**Calculated band gap and ionisation energy for films with (100) faces**

For 13 films with (100) faces, we calculated the band gap and ionisation energy with r2SCAN, using VASP 6.6.1. The results are collected in the table that follows.

| crystal | crystal structure | film | band gap (eV) | ionisation energy (eV) |
|---|---|---|---|---|
| SrCl2(100) | Pnnm | 9.9 Å | 5.7 | 7.768 |
| Ca3H2I4(100) | I4/mmm | 4.5 Å | 3.2 | 6.511 |
| SnO2(100) | rutile | 9.7 Å | 2.2 | 8.443 |
| ZnCd2Te3(100) | Imm2 | 6.7 Å | 2.0 | 5.487 |
| K2S3(100) | Cmc2_1 | 10.8 Å | 1.8 | 4.895 |
| Mg2Cd2HgTeSe4(100) | C2 | 9.7 Å | 1.6 | 6.091 |
| Cd5TeSe2S2(100) | I-4m2 | 8.6 Å | 1.5 | 5.652 |
| Ge(100) | P4_32_12 | 11.9 Å, H-capped | 1.3 | 5.081 |
| CdAg2SiTe4(100) | I-42m | 15.7 Å | 1.0 | 5.628 |
| Ga5Sb3As2(100) | Imm2 | 8.4 Å | 1.0 | 4.912 |
| Pb5SeS4(100) | C2/m | 6.2 Å | 0.9 | 4.814 |
| GaInSb2(100) | Pmn2_1 | 8.9 Å | 0.9 | 4.783 |
| YSc4N5(100) | I4/m | 14.4 Å | 0.6 | 3.600 |

No crystal here exceeds SnO2(100) in ionisation energy, which reaches 8.443 eV, and none falls below YSc4N5(100), at 3.600 eV. There is a general tendency in the table for a higher ionisation energy to go along with a larger band gap. The tendency does not hold everywhere. Compared with K2S3(100), CdAg2SiTe4(100) has a higher ionisation energy (5.628 eV against 4.895 eV) but a smaller band gap (1.0 eV against 1.8 eV). The tendency does not hold for Mg2Cd2HgTeSe4(100) and ZnCd2Te3(100) either. Here Mg2Cd2HgTeSe4(100) is the crystal with the higher ionisation energy, 6.091 eV as opposed to 5.487 eV, while its band gap (1.6 eV) is smaller than that of ZnCd2Te3(100) (2.0 eV).